### A table of maximum atomic spin moment and gap between filled and empty levels for point defects in crystals that contain niobium

Take 12 point defects in crystals that contain niobium. Their maximum atomic spin moment and gap between filled and empty levels were worked out with LAK in VASP, and that is what the table shows. Before any of this, the structures had been relaxed with a different method, r2SCAN.

| crystal | crystal structure | defect | max. spin moment of an atom (μB) | gap between filled and empty levels (eV) |
|---|---|---|---|---|
| Li2TaNbO6 | R3 | Hf-doped, cell of 40 atoms | 0.15 | 0.00 |
| Ta2Nb2AsP3 | Cm | Ta vacancy (next to 6 P), cell of 23 atoms | 0.18 | 0.00 |
| Ba3Nb2O8 | R-3m | Sn-doped, cell of 26 atoms | 0.26 | 0.00 |
| LiNbO2 | P6_3/mmc | B-doped, cell of 32 atoms | 0.30 | 0.00 |
| Ba3MgNb2O9 | P-3m1 | Ba vacancy (site 1 of 2), cell of 29 atoms | 0.38 | 0.00 |
| K3NbO8 | I-42m | 16.7% Ca | 0.43 | 0.00 |
| TaNb3Al4O16 | Immm | Al vacancy (site 1 of 2), cell of 23 atoms | 0.44 | 0.00 |
| Ta3NbO10 | Cm | 10% N | 0.56 | 1.73 |
| TiNbSbO6 | P-1 | 8.33% N | 0.59 | 1.29 |
| YNbO4 | P2/c | Cu interstitial, cell of 25 atoms | 0.77 | 0.38 |
| Y2TaNbO8 | C2 | Nb-on-Y antisite (site 2 of 2), cell of 24 atoms | 1.65 | 0.55 |
| Li4Nb3Mn3Te2O16 | Cm | Mn-on-Li antisite (site 4 of 4), cell of 28 atoms | 4.50 | 0.41 |

The Mn-on-Li antisite in Li4Nb3Mn3Te2O16 comes out with the largest maximum atomic spin moment in the table, 4.50 μB, while Hf-doped Li2TaNbO6 has the smallest, 0.15 μB. Looking across the table, a larger gap between filled and empty levels tends to come with a larger maximum atomic spin moment. The tendency does not hold for every pair. Ta3NbO10 with 10% N has the larger gap between filled and empty levels (1.73 eV against 0.41 eV for the Mn-on-Li antisite in Li4Nb3Mn3Te2O16), yet its maximum atomic spin moment of 0.56 μB is smaller than that of the Mn-on-Li antisite in Li4Nb3Mn3Te2O16, at 4.50 μB. Averaged over the 3 crystals that contain lithium, the maximum atomic spin moment is 1.65 μB. For the remaining ones it is 0.58 μB.